For 14 crystals that contain tellurium we have calculated the formation energy and density with LDA, using VASP, and the results are collected in the following table.

| crystal | formation energy (eV/atom) | density (g/cm³) |
|---|---|---|
| Hg5Te2S3 (I4/mmm) | -0.0940 | 9.8 |
| GaAgTe2 (P3m1) | -0.1084 | 6.1 |
| HgPbTeS (R3m) | -0.1297 | 7.2 |
| Hg6Te3SeS2 (Cm) | -0.1597 | 8.1 |
| Sn4Te3Se (R-3m) | -0.3143 | 6.7 |
| In4TeSe2S (Fmm2) | -0.3706 | 6.2 |
| WTeS (P6_3mc) | -0.4988 | 9.4 |
| VWTe2SeS (P3m1) | -0.4990 | 8.1 |
| W2TeS3 (P-6m2) | -0.7259 | 8.7 |
| TaMoTe2S2 (P-6m2) | -0.7486 | 7.9 |
| Sc2GeTe4 (Cmme) | -0.8202 | 5.8 |
| HfTeSe (P3m1) | -1.0682 | 8.3 |
| ZrHf2TeSeS4 (Cm) | -1.4808 | 6.2 |
| WTeO6 (P4mm) | -1.7990 | 6.3 |

Of all the crystals in the table, Hg5Te2S3 has the highest density, 9.8 g/cm³, and Sc2GeTe4 the lowest, 5.8 g/cm³. One looks in vain here for a clear link between the density and the formation energy. In4TeSe2S and WTeO6 have nearly the same density, 6.2 g/cm³ and 6.3 g/cm³, but clearly different formation energy: -0.3706 eV/atom for In4TeSe2S and -1.7990 eV/atom for WTeO6.